**Crystals of space group P-4m2: longitudinal speed of sound and Debye temperature**

The values of longitudinal speed of sound and Debye temperature in the table come from PET-MAD-S 1.6+D3(BJ) calculations in UPET on 11 crystals of space group P-4m2. We derive the mean atomic mass from the formula, not from the calculations.

```
crystal     longitudinal speed of sound (km/s)  elastic Debye temperature (K)  mean atomic mass (u)
Hg2SeS                                     3.0                          140.7                128.05
Cd2TeSe                                    3.3                          163.4                107.85
GaInSb2                                    3.7                          215.5                107.02
LiIn3P2Te2                                 3.7                          216.5                 83.57
Cd2SeS                                     3.8                          186.1                 83.96
MgHgS2                                     4.0                          207.9                 72.25
In2SbP                                     4.0                          228.2                 95.59
In4SbAsP2                                  4.2                          240.1                 89.74
GaInAs2                                    4.3                          272.9                 83.60
Zn2SeS                                     4.8                          311.8                 60.45
Al2AsP                                     6.5                          446.5                 39.96
```

Al2AsP shows the highest longitudinal speed of sound in the table (6.5 km/s), while Hg2SeS shows the lowest (3.0 km/s). A higher longitudinal speed of sound tends to go with a higher Debye temperature in this set. An exception is MgHgS2, whose longitudinal speed of sound of 4.0 km/s is higher than that of LiIn3P2Te2 (3.7 km/s), while its Debye temperature, 207.9 K, is lower than that of LiIn3P2Te2, 216.5 K. The series Zn2SeS 4.8 km/s, Cd2SeS 3.8 km/s, Hg2SeS 3.0 km/s shows a steady fall in the longitudinal speed of sound as the element changes down its group.